Calculations with r2SCAN in GPAW 26.7.0 supplied the volume per atom, lattice parameter c and density shown here for 13 crystals of the WC type. Unlike the other columns, the mean atomic mass comes directly from the formula, not from calculation.

```
crystal  mean atomic mass (u)  volume per atom (Å³)   c (Å)  density (g/cm³)
AlN                        20                  8.83  2.5641             3.85
BP                         21                 10.43  2.6292             3.33
AlCo                       43                 12.10  3.8112             5.90
CuIr                      128                 13.25  4.3084            16.03
SnC                        65                 14.41  3.0302             7.53
TaCo                      120                 14.66  4.1629            13.58
TiS                        40                 14.86  3.2153             4.47
AlP                        29                 16.69  3.0271             2.88
GaP                        50                 17.60  3.0934             4.75
TiTa                      114                 17.92  4.8449            10.60
ZrTi                       70                 20.43  4.8931             5.65
ZrTe                      109                 24.14  3.8609             7.53
LuY                       132                 31.24  5.5841             7.01
```

In general, a larger lattice parameter c goes with a higher mean atomic mass in this table. For ZrTi (lattice parameter c 4.8931 Å, mean atomic mass 70 u) and TaCo (lattice parameter c 4.1629 Å, mean atomic mass 120 u), the tendency fails: the larger lattice parameter c belongs to ZrTi, yet its mean atomic mass is lower. The comparison of AlCo with SnC runs against the tendency too: lattice parameter c is 3.8112 Å for AlCo and 3.0302 Å for SnC, so AlCo has the larger lattice parameter c, but mean atomic mass is 43 u for AlCo and 65 u for SnC, which makes it lower for AlCo.